### Calculated lattice parameter a, formation energy and elastic constant C11 of crystals of the Cu3Au type that contain nickel

Using VASP with PBEsol, we computed lattice parameter a, formation energy and elastic constant C11 for 7 crystals of the Cu3Au type that contain nickel. The values follow.

| crystal | a (Å) | formation energy (eV/atom) | C11 (GPa) |
|---|---|---|---|
| Ni3Sb | 3.68 | −0.18 | 274.01 |
| NiCu3 | 3.54 | 0.01 | 219.10 |
| NiPd3 | 3.79 | 0.03 | 260.36 |
| NiAu3 | 3.95 | 0.07 | 207.92 |
| Be3Ni | 3.22 | −0.28 | 187.40 |
| GaNi3 | 3.53 | −0.32 | 267.24 |
| NiAg3 | 3.92 | 0.18 | 161.99 |

- Of all entries, NiAg3 has the highest formation energy, at 0.18 eV/atom, and GaNi3 the lowest, at −0.32 eV/atom.
- Where the lattice parameter a is larger, the formation energy is usually higher too.
- An exception: Ni3Sb has the larger lattice parameter a (3.68 Å against 3.54 Å for NiCu3) but a lower formation energy (−0.18 eV/atom against 0.01 eV/atom).